The table below lists the transverse speed of sound and elastic constant C44 of 8 crystals that contain silicon. All values were calculated with SevenNet-l3i5 using SevenNet.

| crystal | transverse speed of sound (km/s) | C44 (GPa) |
|---|---|---|
| Ti3V3Si2C4 (P3m1) | 4.32 | 99.6 |
| LiSiBSe4 (I-4) | 2.15 | 23.9 |
| HfMoSiC (R3m) | 2.77 | 79.2 |
| HfTiSiGeO8 (I-4m2) | 3.90 | 83.7 |
| V3Si (Pm-3n) | 3.05 | 53.7 |
| Mg6Si2B (P-62m) | 3.48 | 27.2 |
| NiIrSi4 (R-3m) | 1.46 | 14.4 |
| Os4Si3Ge (R3) | 2.08 | 52.1 |

Of all entries, the elastic constant C44 of Ti3V3Si2C4 is the highest, with 99.6 GPa. The elastic constant C44 of NiIrSi4 is the lowest, with 14.4 GPa. The elastic constant C44 and the transverse speed of sound are broadly related in the same sense, a higher elastic constant C44 usually going with a higher transverse speed of sound. The tendency does not hold for HfMoSiC and Mg6Si2B. Here HfMoSiC has the higher elastic constant C44 (79.2 GPa, against 27.2 GPa for Mg6Si2B), but its transverse speed of sound, 2.77 km/s, is lower than the 3.48 km/s found for Mg6Si2B.